**Table of energy above the bulk and mean nearest-neighbour distance for sheets that contain molybdenum**

Below are PET-OMAD-S+D3(BJ) values of energy above the bulk and mean nearest-neighbour distance for 8 sheets that contain molybdenum, all calculated with UPET 0.3.1.

| crystal | form | energy above the bulk (J/m²) | mean nearest-neighbour distance (Å) |
|---|---|---|---|
| MoTeS | 4 layers | 1.125 | 2.49 |
| WMoSe2S2 | 2 layers | 0.916 | 2.42 |
| CdMoTeO6 | 2 layers | 0.746 | 1.89 |
| WMoSe4 | single layer | 0.891 | 2.51 |
| MoS2 | 4 layers | 0.930 | 2.38 |
| MoSe2 | single layer | 0.874 | 2.51 |
| WMo2S6 | single layer | 0.894 | 2.39 |
| Mo3SeS5 | single layer | 0.876 | 2.39 |

Values of energy above the bulk range from 0.746 J/m² for CdMoTeO6 to 1.125 J/m² for MoTeS. The table shows no clear relation between energy above the bulk and mean nearest-neighbour distance.